Computed lattice thermal conductivity at 300 K, minimum direct gap and mean nearest-neighbour distance for a set of crystals that contain potassium

Calculated values of the lattice thermal conductivity at 300 K, minimum direct gap and mean nearest-neighbour distance are presented for 14 crystals that contain potassium. The calculations were carried out with VASP 6.6.1 at the PBEsol level.

```
crystal   structure  lattice thermal conductivity at 300 K (W/(m K))  minimum direct gap (eV)  mean nearest-neighbour distance (Å)
K2PtC2        P-3m1                                             8.11                    0.900                               2.1002
K2PdC2        P-3m1                                             6.49                    1.351                               2.0978
KF        rock salt                                             5.58                    6.127                               2.6547
KYS2           R-3m                                             4.94                    2.877                               2.8415
KTlO2          R-3m                                             4.52                    1.066                               2.4199
KMgP         P4/nmm                                             4.16                    1.790                               2.8767
KMgAs        P4/nmm                                             3.82                    1.244                               2.9558
KLaS2          R-3m                                             3.62                    2.760                               2.9663
KLaSe2         R-3m                                             3.56                    2.503                               3.0800
K6SeS2       I4/mmm                                             2.17                    2.252                               3.2059
KBiS2          R-3m                                             2.09                    1.712                               2.9163
KBiTe2         R-3m                                             1.81                    1.256                               3.2285
KLiMgTe2      I-4m2                                             0.90                    2.308                               2.9947
K3IO          Pm-3m                                             0.72                    1.084                               2.8524
```

The lattice thermal conductivity at 300 K is highest for K2PtC2, at 8.11 W/(m K), and lowest for K3IO, at 0.72 W/(m K). A higher lattice thermal conductivity at 300 K is, for the most part, accompanied by a smaller mean nearest-neighbour distance. One exception is KLaSe2 relative to K3IO. The lattice thermal conductivity at 300 K is 3.56 W/(m K) for KLaSe2 and 0.72 W/(m K) for K3IO, but the mean nearest-neighbour distance of KLaSe2, 3.0800 Å, is larger than the 2.8524 Å of K3IO.